### Change in volume per atom and distance to the site's neighbours computed for a set of point defects in crystals that contain silicon

We calculated the change in volume per atom and distance to the site's neighbours of 10 point defects in crystals that contain silicon with GFN1-xTB. The runs were done in tblite. The table below collects the results.

| crystal | crystal structure | defect | change in volume (%) | mean distance to neighbours (Å) |
|---|---|---|---|---|
| Co3RhSi4 | R3 | Ag-doped, +1.6% biaxial strain in the (0001) plane, cell of 32 atoms | 1.27 | 2.695 |
| SiGe3 | P3m1 | Al-doped, cell of 32 atoms | 0.67 | 2.475 |
| SiGe5Sn2 | P3m1 | 25% In | −1.03 | 2.675 |
| Si4Ge3Sn3 | Imm2 | 12.5% Ga | −2.76 | 2.604 |
| Si5GeSn2 | R3m | 20% Ga | 1.62 | 2.665 |
| Si3Sn | P-4m2 | 10% In | −0.34 | 2.676 |
| Si4SnC5 | I-4 | P-doped, cell of 40 atoms | 2.74 | 2.216 |
| SiGe2 | C2/m | Al-doped, +0.5% biaxial strain in the (001) plane, cell of 36 atoms | 0.34 | 2.480 |
| Si4Ge7Sn3 | R3m | 14.3% C | −8.20 | 2.245 |
| SiGe | wurtzite | As-doped, cell of 36 atoms | −0.66 | 2.483 |

The distance to the site's neighbours reaches its maximum of 2.695 Å for Ag-doped Co3RhSi4. Its minimum, 2.216 Å, belongs to P-doped Si4SnC5. Knowing the change in volume per atom of a crystal here does not indicate its distance to the site's neighbours in any clear way.